Transverse speed of sound, linear thermal expansion coefficient at 300 K and formation energy across crystals of the Cu3Au type

I ran PBEsol calculations in Quantum ESPRESSO 7.5 for 7 crystals of the Cu3Au type. The table gives their transverse speed of sound, linear thermal expansion coefficient at 300 K and formation energy.

| crystal | transverse speed of sound (km/s) | linear thermal expansion at 300 K (×10⁻⁶/K) | formation energy (eV/atom) |
|---|---|---|---|
| Al3Ag | 2.188 | 22.34 | 0.0189 |
| LaPd3 | 2.249 | 13.08 | −0.7863 |
| NiCu3 | 2.560 | 12.51 | 0.0131 |
| VZn3 | 3.140 | 12.15 | −0.0638 |
| YPd3 | 2.469 | 11.75 | −0.8627 |
| ScPd3 | 2.697 | 11.07 | −0.8681 |
| LaY3 | 1.924 | 9.13 | 0.0310 |

Al3Ag comes out with the largest linear thermal expansion coefficient at 300 K, 22.34 ×10⁻⁶/K. At the other end is LaY3, with 9.13 ×10⁻⁶/K. Linear thermal expansion coefficient at 300 K and formation energy don't seem to be related here in any clear way. In the series ScPd3 11.07 ×10⁻⁶/K, YPd3 11.75 ×10⁻⁶/K, LaPd3 13.08 ×10⁻⁶/K, one element moves down its group. Each step raises the linear thermal expansion coefficient at 300 K.